This table holds the minimum direct gap, electron affinity, surface energy relative to the bulk and H2 and ionisation energy for 7 films with (110) faces. None of it is measured: the numbers were computed with r2SCAN, using GPAW 26.7.0.

| crystal | crystal structure | film | minimum direct gap (eV) | electron affinity (eV) | surface energy against bulk and H2 (J/m²) | ionisation energy (eV) |
|---|---|---|---|---|---|---|
| C(110) | diamond | 5.0 Å, H-capped | 2.77 | 0.760 | −0.8 | 3.53 |
| SiC(110) | zinc blende | 9.2 Å, H-capped | 2.43 | 2.834 | −0.1 | 5.27 |
| Si(110) | Ia-3 | 4.7 Å, H-capped | 2.42 | 2.841 | 0.0 | 5.22 |
| SiGe(110) | zinc blende | 3.9 Å, H-capped | 2.43 | 2.712 | 0.2 | 5.15 |
| Si3Sn(110) | C2/m | 11.6 Å, H-capped | 2.09 | 3.559 | 0.3 | 4.93 |
| SiGe2Sn(110) | I-42d | 8.4 Å, H-capped | 1.41 | 3.268 | 0.3 | 4.67 |
| Ge(110) | Ia-3 | 9.8 Å, H-capped | 0.22 | 4.184 | 0.4 | 4.40 |

The surface energy relative to the bulk and H2 ranges from −0.8 J/m² for C(110) up to 0.4 J/m² for Ge(110). On the whole, the surface energy relative to the bulk and H2 goes down as the minimum direct gap goes up. Expect some exceptions. An exception to watch for is SiGe(110). Its minimum direct gap of 2.43 eV is above the 2.42 eV of Si(110), and still its surface energy relative to the bulk and H2 (0.2 J/m²) is higher than that of Si(110) (0.0 J/m²). The 3 crystals that contain germanium have a mean surface energy relative to the bulk and H2 of 0.3 J/m². The others average −0.2 J/m².